## Density and volume per atom for a set of crystals of the Cu3Au type

This table holds calculated density and volume per atom for 13 crystals of the Cu3Au type. The calculations used LDA and were run in the unnamed plane-wave code.

| crystal | density (g/cm³) | volume per atom (Å³) |
|---|---|---|
| Ca3Lu | 3.56 | 34.4 |
| TiAl3 | 3.58 | 15.0 |
| ZrH3 | 5.42 | 7.2 |
| In3As | 7.50 | 23.2 |
| AlCu3 | 7.82 | 11.6 |
| Zr3Ag | 7.97 | 19.9 |
| TiCo3 | 8.78 | 10.6 |
| NbCd3 | 9.74 | 18.3 |
| Cu3Pd | 10.47 | 11.8 |
| Cu3Pt | 13.41 | 11.9 |
| TiPt3 | 18.10 | 14.5 |
| InPt3 | 18.63 | 15.6 |
| AgPt3 | 19.21 | 15.0 |

Ca3Lu and ZrH3 mark the two ends of the volume per atom range. The value is 34.4 Å³ for Ca3Lu and 7.2 Å³ for ZrH3. No clear link between the volume per atom and the density is seen here. The relation used here is simple. Density is the mean atomic mass in u divided by the volume per atom in Å³, times 1.6605 for g/cm³.